Point defects in crystals that contain tungsten: substitution energy and distance to the site's neighbours

The following table gives the substitution energy and distance to the site's neighbours for 16 point defects in crystals that contain tungsten. Every entry is the result of an LDA calculation performed with VASP.

```json
[
  {"crystal": "KWN2F", "crystal structure": "P4/mmm", "defect": "O-doped, cell of 30 atoms", "substitution energy (eV)": -0.9, "mean distance to neighbours (Å)": 1.8838},
  {"crystal": "WMoO6", "crystal structure": "P4mm", "defect": "Ta-doped, cell of 32 atoms", "substitution energy (eV)": -0.5, "mean distance to neighbours (Å)": 1.9649},
  {"crystal": "HfWN", "crystal structure": "P31m", "defect": "B-doped, cell of 27 atoms", "substitution energy (eV)": 2.5, "mean distance to neighbours (Å)": 2.1799},
  {"crystal": "CrWMo2N4", "crystal structure": "P-3m1", "defect": "In-doped, cell of 32 atoms", "substitution energy (eV)": 4.1, "mean distance to neighbours (Å)": 2.1980},
  {"crystal": "WO3", "crystal structure": "P4/nmm", "defect": "P-doped, −0.8% biaxial strain in the (001) plane, cell of 32 atoms", "substitution energy (eV)": 7.0, "mean distance to neighbours (Å)": 2.2005},
  {"crystal": "WMoC2", "crystal structure": "P-3m1", "defect": "O-doped, cell of 36 atoms", "substitution energy (eV)": -3.1, "mean distance to neighbours (Å)": 2.2323},
  {"crystal": "WMo3N4", "crystal structure": "P-6m2", "defect": "Cl-doped, cell of 32 atoms", "substitution energy (eV)": 4.7, "mean distance to neighbours (Å)": 2.3064},
  {"crystal": "NbW2C2N", "crystal structure": "P3m1", "defect": "S-doped, cell of 24 atoms", "substitution energy (eV)": 2.2, "mean distance to neighbours (Å)": 2.3138},
  {"crystal": "WMoS4", "crystal structure": "P-6m2", "defect": "V-doped, cell of 24 atoms", "substitution energy (eV)": 0.0, "mean distance to neighbours (Å)": 2.3238},
  {"crystal": "WS2", "crystal structure": "P6_3/mmc", "defect": "Cl-doped, +3% biaxial strain in the (0001) plane, cell of 24 atoms", "substitution energy (eV)": 1.4, "mean distance to neighbours (Å)": 2.5051},
  {"crystal": "WSi2", "crystal structure": "I4/mmm", "defect": "Al-doped, cell of 27 atoms", "substitution energy (eV)": 0.2, "mean distance to neighbours (Å)": 2.6259},
  {"crystal": "W2Si3Ge", "crystal structure": "I4_1md", "defect": "As-doped, cell of 24 atoms", "substitution energy (eV)": 1.0, "mean distance to neighbours (Å)": 2.6661},
  {"crystal": "Al10WMo", "crystal structure": "P312", "defect": "Zn-doped, cell of 36 atoms", "substitution energy (eV)": 0.4, "mean distance to neighbours (Å)": 2.7422},
  {"crystal": "WSe2", "crystal structure": "–", "defect": "Bi-doped, sheet, cell of 36 atoms", "substitution energy (eV)": 4.8, "mean distance to neighbours (Å)": 2.7759},
  {"crystal": "Ba3W2O9", "crystal structure": "R-3c", "defect": "K-doped, cell of 28 atoms", "substitution energy (eV)": 4.7, "mean distance to neighbours (Å)": 2.9223},
  {"crystal": "ZrTiW2Si4", "crystal structure": "Pmm2", "defect": "Bi-doped, cell of 32 atoms", "substitution energy (eV)": 2.0, "mean distance to neighbours (Å)": 2.9373}
]
```

The distance to the site's neighbours ranges from 1.8838 Å for O-doped KWN2F to 2.9373 Å for Bi-doped ZrTiW2Si4. Between distance to the site's neighbours and substitution energy the table shows no evident connection. The 3 crystals that contain silicon have a mean distance to the site's neighbours of 2.7431 Å, the others one of 2.3499 Å.